**Crystals of space group Cm that contain oxygen: calculated mean nearest-neighbour distance and electronic permittivity**

For 9 crystals of space group Cm that contain oxygen I computed mean nearest-neighbour distance and electronic permittivity at the r2SCAN level in the unnamed code. The table gives the values. I did not calculate the mean atomic mass. It is taken from the formula of each crystal.

```
crystal	mean nearest-neighbour distance (Å)	mean atomic mass (u)	electronic relative permittivity
In2SiGeO7	1.754	40.21	3.39
Sc2GeSnO7	1.873	35.75	3.63
ScAlO3	1.886	23.99	3.72
HfTiO4	1.907	48.39	4.50
ScGaO3	1.940	32.54	4.14
Sc2NbSbO8	1.941	36.05	3.99
MgZn4S2O3	2.050	39.79	4.70
ScInO3	2.061	41.55	4.28
Lu3YO6	2.216	70.98	4.20
```

In most cases I see a larger mean nearest-neighbour distance go along with a higher electronic permittivity. This does not hold for HfTiO4 and Sc2NbSbO8. Although HfTiO4 has the higher electronic permittivity (4.50 against 3.99), its mean nearest-neighbour distance of 1.907 Å is smaller than that of Sc2NbSbO8, 1.941 Å.